### Calculated density, formation energy, Young's modulus and bulk modulus of crystals of four elements

For each of 10 crystals of four elements, the table shows the density, formation energy, Young's modulus and bulk modulus. These are calculated values (PBEsol, the unnamed code).

\begin{tabular}{lrrrr}
\hline
crystal & density (g/cm³) & formation energy (eV/atom) & Young's modulus (GPa) & bulk modulus (GPa) \\
\hline
HfTiGe2O8 (I-4) & 7.024 & -2.4874 & 212 & 223.38 \\
V3Ga2WC2 (P3m1) & 8.681 & -0.4671 & 320 & 201.43 \\
K3Ta2NbO9 (P4/mmm) & 6.260 & -2.6898 & 312 & 198.82 \\
Lu3Si5N9O (Pbcm) & 6.461 & -1.6277 & 276 & 180.97 \\
NiCuPd4Sn2 (Pmmm) & 10.991 & -0.3952 & 163 & 173.13 \\
Zr3TiNi4Ge4 (P-43m) & 7.325 & -0.8086 & 219 & 153.41 \\
Sc2Ga2As3N (I4/mmm) & 5.571 & -0.6539 & 137 & 97.67 \\
AlGa2BP4 (Pm) & 3.509 & -0.3046 & 148 & 96.06 \\
ZnCu2GeTe4 (I-42m) & 6.054 & -0.1367 & 63 & 56.08 \\
MgSiSbAs (I2\_12\_12\_1) & 3.922 & -0.1327 & 59 & 52.46 \\
\hline
\end{tabular}

On the whole, the density and the bulk modulus rise together, though not in every case. The tendency does not hold for NiCuPd4Sn2 and HfTiGe2O8. With 10.991 g/cm³, NiCuPd4Sn2 has a higher density than HfTiGe2O8 (7.024 g/cm³), while its bulk modulus, 173.13 GPa, is lower than that of HfTiGe2O8 (223.38 GPa). Zr3TiNi4Ge4 and K3Ta2NbO9 break the pattern too. With 7.325 g/cm³, Zr3TiNi4Ge4 has the higher density of the two, while K3Ta2NbO9 has 6.260 g/cm³. Even so, Zr3TiNi4Ge4 has the lower bulk modulus: 153.41 GPa, compared with 198.82 GPa for K3Ta2NbO9. The density is highest for NiCuPd4Sn2 (10.991 g/cm³) and lowest for AlGa2BP4 (3.509 g/cm³).